This table gives calculated values of the volume per atom and effective hole mass for 8 crystals that contain aluminium. The calculations used PBEsol and were carried out in VASP 6.6.1. Of the quantities listed, the mean atomic mass alone is taken from the formula and not from the calculations.

| crystal | structure | volume per atom (Å³) | hole mass (mₑ) | mean atomic mass (u) |
|---|---|---|---|---|
| Li2AlGaTe4 | I-4 | 29.5 | 0.378 | 78 |
| Al8Sb4AsP3 | R3m | 25.0 | 0.219 | 54 |
| Al4GaSb2AsP2 | C2 | 24.1 | 0.233 | 56 |
| Al3InAs2P2 | Amm2 | 22.8 | 0.246 | 51 |
| AlGaCdS4 | I-4 | 22.1 | 0.499 | 48 |
| Y3Ta2Al3O14 | C2 | 13.6 | 2.295 | 42 |
| LaAl2BiO6 | I-42m | 10.7 | 1.202 | 50 |
| Zn2Al2O5 | P6_3/mmc | 10.2 | 1.125 | 29 |

The table shows a tendency for the mean atomic mass to increase along with the volume per atom, such that crystals with a larger volume per atom mostly have a higher mean atomic mass. One deviation concerns Al8Sb4AsP3 and Al4GaSb2AsP2. The volume per atom is larger for Al8Sb4AsP3, at 25.0 Å³ against 24.1 Å³, but the mean atomic mass of Al8Sb4AsP3, 54 u, is lower than that of Al4GaSb2AsP2, 56 u.

Among the crystals in the table, 3 contain oxygen. Their mean volume per atom is 11.5 Å³, compared with 24.7 Å³ for the remainder. Of all the entries, Li2AlGaTe4 shows the largest volume per atom (29.5 Å³), while Zn2Al2O5 shows the smallest volume per atom (10.2 Å³).